Properties of crystals of space group Cm that contain nitrogen: density and mean nearest-neighbour distance

The table lists the density and mean nearest-neighbour distance of 12 crystals of space group Cm that contain nitrogen, as calculated with r2SCAN in VASP.

| crystal | density (g/cm³) | mean nearest-neighbour distance (Å) |
|---|---|---|
| Y2ScInN4 | 6.092 | 2.32 |
| ZrHfN2O | 8.707 | 2.13 |
| Ta2Nb2N5 | 10.128 | 2.11 |
| TiWN | 11.257 | 2.08 |
| Al2AsN | 3.772 | 2.08 |
| ScAl2In3N6 | 5.384 | 2.01 |
| HfGeSn2N4 | 7.345 | 1.98 |
| Al4AsN3 | 3.592 | 1.97 |
| B2SbN | 5.146 | 1.69 |
| B2AsN | 4.490 | 1.68 |
| B2PN | 2.851 | 1.62 |
| Sc3B5N8 | 3.296 | 1.58 |

The density is highest for TiWN and lowest for B2PN, with values of 11.257 g/cm³ and 2.851 g/cm³ respectively. In general, the mean nearest-neighbour distance is larger where the density is higher. An exception is seen for TiWN and Y2ScInN4: TiWN has the higher density of the two (11.257 g/cm³ against 6.092 g/cm³), yet its mean nearest-neighbour distance is smaller (2.08 Å against 2.32 Å). Among the listed crystals, 4 contain boron. Their mean density is 3.946 g/cm³, compared with 7.035 g/cm³ for the rest.

Whether all of these crystals can be made is not shown by calculations of this kind, and some exist only on paper.